Using r2SCAN+D3(BJ) in the unnamed plane-wave code, we calculated the formation energy and mean nearest-neighbour distance of 17 crystals that contain niobium, which the table below summarizes. Mean atomic masses are obtained from the formula and are not results of the calculations.

```
crystal             formation energy (eV/atom)  mean nearest-neighbour distance (Å)  mean atomic mass (u)
Ba3SrNb2O9 (P-3m1)                       −3.22                                 2.17                  55.3
Nb2SO3 (Pm)                              −2.11                                 2.11                  44.3
NbSO (Pm)                                −1.84                                 2.18                  47.0
Nb2S3O (Pm)                              −1.56                                 2.26                  49.7
Nb3MoS8 (Imm2)                           −1.22                                 2.44                  52.6
TaNbW2S8 (Cm)                            −1.13                                 2.42                  74.8
NbMo3S8 (Imm2)                           −1.11                                 2.41                  53.1
NbMo3S8 (Pmm2)                           −1.11                                 2.41                  53.1
NbWMo2S8 (Imm2)                          −1.10                                 2.41                  60.4
NbW2S6 (Cm)                              −1.09                                 2.41                  72.5
NbWSeS3 (Cm)                             −1.05                                 2.44                  75.3
NbWSe2S2 (Cm)                            −0.96                                 2.46                  83.1
NbWSe2S2 (Pm)                            −0.96                                 2.46                  83.1
TiNbSe (P4/nmm)                          −0.87                                 2.64                  73.2
NbMo3Se8 (Pmm2)                          −0.80                                 2.54                  84.4
NbWMo2Se8 (Pmm2)                         −0.77                                 2.54                  91.7
NbPS4 (I-4)                              −0.50                                 2.15                  42.0
```

The mean nearest-neighbour distance spans from 2.11 Å for Nb2SO3 to 2.64 Å for TiNbSe. A higher mean atomic mass is, in most cases, accompanied by a larger mean nearest-neighbour distance. The trend does not hold for NbWMo2S8 and Nb3MoS8. Although the mean atomic mass of NbWMo2S8 is higher (60.4 u compared with 52.6 u), its mean nearest-neighbour distance is smaller, at 2.41 Å against 2.44 Å.